**The ionisation energy and band gap of films that contain oxygen**

What follows is a table of 7 films that contain oxygen with their ionisation energy and band gap, each value calculated with PBE0@PBE in GPAW. The geometries come from an earlier relaxation with PBE, not from these calculations.

```
crystal        crystal structure    film  ionisation energy (eV)  band gap (eV)
YClO(100)                 P4/nmm   7.8 Å                   7.658            6.6
ZnO(10-10)              wurtzite   8.5 Å                   7.768            3.4
GeO2(0001)                P3_221   9.6 Å                  10.050            6.1
MgSiO3(10-11)                R-3   8.0 Å                   7.264            5.6
HfO2(100)                 Pca2_1  10.5 Å                   8.678            6.7
In2O3(0001)                 R-3c  14.8 Å                   7.909            3.2
MgZnO2(100)               Pmn2_1   9.9 Å                   7.639            4.5
```

No crystal in the table has a band gap above that of HfO2(100), which is 6.7 eV, or below that of In2O3(0001), which is 3.2 eV. Between the ionisation energy and the band gap I can see no clear relation in this table. Although the ionisation energy of YClO(100) (7.658 eV) is close to that of ZnO(10-10) (7.768 eV), the two crystals are quite far apart in band gap, with 6.6 eV against 3.4 eV.